## Maximum atomic spin moment and gap between filled and empty levels for a set of hydrogen interstitials

Listed below are 16 hydrogen interstitials with their maximum atomic spin moment and gap between filled and empty levels. The values were calculated in GPAW at the r2SCAN level.

| crystal | crystal structure | defect | max. spin moment of an atom (μB) | gap between filled and empty levels (eV) |
|---|---|---|---|---|
| KH | rock salt | H interstitial, cell of 33 atoms | 0.04 | 1.0 |
| Rb3CuO2 | P2_1/c | H interstitial, cell of 25 atoms | 0.05 | 0.2 |
| GaAs | zinc blende | H interstitial, cell of 33 atoms | 0.15 | 0.0 |
| BiAsO4 | P2_1/c | H interstitial, cell of 25 atoms | 0.21 | 1.3 |
| MgO | rock salt | H interstitial, cell of 33 atoms | 0.22 | 1.9 |
| C | P6_3/mmc | H interstitial, cell of 73 atoms | 0.22 | 1.7 |
| MgS | wurtzite | H interstitial, cell of 37 atoms | 0.22 | 2.2 |
| Mg2As2O7 | C2/m | H interstitial, cell of 34 atoms | 0.24 | 2.4 |
| SrF2 | fluorite | H interstitial, cell of 25 atoms | 0.26 | 4.0 |
| SiO2 | C2 | H interstitial, cell of 25 atoms | 0.26 | 4.9 |
| WO3 | ReO3 type | H interstitial, cell of 33 atoms | 0.27 | 0.5 |
| TaCu3S4 | P-43m | H interstitial, cell of 33 atoms | 0.39 | 0.6 |
| Ba2HfTiO6 | P4mm | H interstitial, cell of 31 atoms | 0.49 | 0.0 |
| BaTiSi3O9 | P-6c2 | H interstitial, cell of 29 atoms | 0.61 | 0.1 |
| NaReO4 | I4_1/a | H interstitial, cell of 25 atoms | 0.62 | 0.8 |
| MgCr2O4 | I4_1/amd | H interstitial, cell of 29 atoms | 3.26 | 0.6 |

Within this table, no clear connection was found between the maximum atomic spin moment of a crystal and its gap between filled and empty levels.